Listed here are distance to the site's neighbours and density of states near the Fermi level for 9 point defects in crystals that contain titanium. They were obtained from calculations with GPAW 26.7.0 at the PBEsol level.

```
crystal      crystal structure                      defect  mean distance to neighbours (Å)  DOS within 0.4 eV of the Fermi level (states/eV per atom)
Ti3Nb3Al2C4              P-3m1                    16.7% In                             3.01                                                      0.308
Ti2HgSn                   Pmmm                      25% Bi                             3.00                                                      0.812
HfTiGe2                   Pmma                      25% Zr                             2.92                                                      0.539
Ti2SiGe                   Pmmm                    12.5% Sb                             2.87                                                      0.647
TiSe2                        –               25% Sc, sheet                             2.63                                                      0.285
TiS2                         –               25% Ta, sheet                             2.44                                                      0.382
HfTi3N2                   Amm2                    16.7% Sn                             2.41                                                      0.542
Ti2PbC                P6_3/mmc  Hf-doped, cell of 32 atoms                             2.22                                                      0.527
Ti4Nb2C3N3                  Pm                       25% W                             2.16                                                      0.368
```

At the upper end of the distance to the site's neighbours range is Ti3Nb3Al2C4 with 16.7% In with 3.01 Å. At the lower end is Ti4Nb2C3N3 with 25% W with 2.16 Å. No clear relation between the distance to the site's neighbours and the density of states near the Fermi level is apparent in this table. A similar distance to the site's neighbours does not imply a similar density of states near the Fermi level: Ti3Nb3Al2C4 with 16.7% In and Ti2HgSn with 25% Bi have distances to the site's neighbours of 3.01 Å and 3.00 Å, but densities of states near the Fermi level of 0.308 states/eV per atom and 0.812 states/eV per atom.